For 15 crystals that contain nitrogen the calculated densities are given below. The calculations used PBE and were run in VASP. The mean atomic mass column comes from the formulas, not from the calculations.

| crystal | density (g/cm³) | mean atomic mass (u) |
|---|---|---|
| MgSiN (P-6m2) | 2.53 | 22.13 |
| Mg4Ti3N4 (P-43m) | 3.39 | 26.99 |
| Al3N4 (R-3m) | 3.50 | 19.57 |
| CaSc2N2 (P4/mbm) | 3.85 | 31.60 |
| AlN (R-3m) | 4.04 | 20.49 |
| GaAlN2 (Pna2_1) | 4.63 | 31.18 |
| Y2AlN3 (P321) | 4.73 | 41.14 |
| Ge4N3 (I-4) | 4.95 | 47.51 |
| Zn3InN3 (Pm-3m) | 5.15 | 50.43 |
| LiGe4N3 (P-43m) | 5.59 | 42.44 |
| Mg3PtN (Pm-3m) | 6.30 | 56.40 |
| ScIn3N2 (P-3m1) | 6.46 | 69.57 |
| Ho3N (P4/mmm) | 8.67 | 127.20 |
| Tb2N (I4/mmm) | 9.54 | 110.62 |
| Ta2SiN2 (R-3m) | 12.35 | 83.60 |

Ta2SiN2 has the highest density here, at 12.35 g/cm³, and MgSiN the lowest, at 2.53 g/cm³. On the whole, the density rises with the mean atomic mass: where the mean atomic mass is higher, the density is mostly higher too. Compare MgSiN and Al3N4: mean atomic mass 22.13 u and 19.57 u, density 2.53 g/cm³ and 3.50 g/cm³. Here the crystal with the higher mean atomic mass has the lower density, against the trend. Density is mean atomic mass divided by volume per atom. The atoms of MgSiN are heavier than those of Al3N4, but they also occupy 14.5 Å³ each compared with 9.3 Å³. The larger volume per atom is therefore what makes MgSiN the less dense crystal.